## Computed mean nearest-neighbour distance and surface energy for a set of films with (110) faces that contain silicon

For 9 films with (110) faces that contain silicon, the mean nearest-neighbour distance and surface energy were calculated with PET-MAD-S 1.6 using UPET, and the results are gathered in the following table.

<table>
<tr><th>crystal</th><th>crystal structure</th><th>film</th><th>mean nearest-neighbour distance (Å)</th><th>surface energy (J/m²)</th></tr>
<tr><td>WMoSi4(110)</td><td>Cmme</td><td>7.8 Å</td><td>2.455</td><td>2.52</td></tr>
<tr><td>WSi2(110)</td><td>I4/mmm</td><td>6.9 Å</td><td>2.552</td><td>2.31</td></tr>
<tr><td>HfTiSi2(110)</td><td>P2_1/m</td><td>6.0 Å</td><td>2.495</td><td>2.26</td></tr>
<tr><td>CoSi2(110)</td><td>fluorite</td><td>7.5 Å</td><td>2.278</td><td>1.83</td></tr>
<tr><td>TiSiGe(110)</td><td>F222</td><td>4.3 Å</td><td>2.482</td><td>1.81</td></tr>
<tr><td>NaSi2N3(110)</td><td>Cmc2_1</td><td>14.3 Å</td><td>1.808</td><td>1.54</td></tr>
<tr><td>Li2SiO3(110)</td><td>Cmc2_1</td><td>14.0 Å</td><td>1.699</td><td>1.11</td></tr>
<tr><td>In2Si2O7(110)</td><td>C2/m</td><td>10.5 Å</td><td>1.718</td><td>1.01</td></tr>
<tr><td>Cs2SiF6(110)</td><td>Fm-3m</td><td>6.3 Å</td><td>1.989</td><td>0.21</td></tr>
</table>

Of all the crystals listed, WMoSi4(110) shows the highest surface energy (2.52 J/m²), while the lowest surface energy belongs to Cs2SiF6(110) (0.21 J/m²). The mean nearest-neighbour distance and the surface energy broadly move together in this set, so that crystals with a larger mean nearest-neighbour distance mostly show a higher surface energy as well. HfTiSi2(110) runs against this tendency: its mean nearest-neighbour distance of 2.495 Å is larger than that of WMoSi4(110) (2.455 Å), yet its surface energy, 2.26 J/m², is lower than the 2.52 J/m² found for WMoSi4(110). Likewise, Cs2SiF6(110) has a larger mean nearest-neighbour distance than Li2SiO3(110), with 1.989 Å as opposed to 1.699 Å, but its surface energy is lower: 0.21 J/m² for Cs2SiF6(110) and 1.11 J/m² for Li2SiO3(110).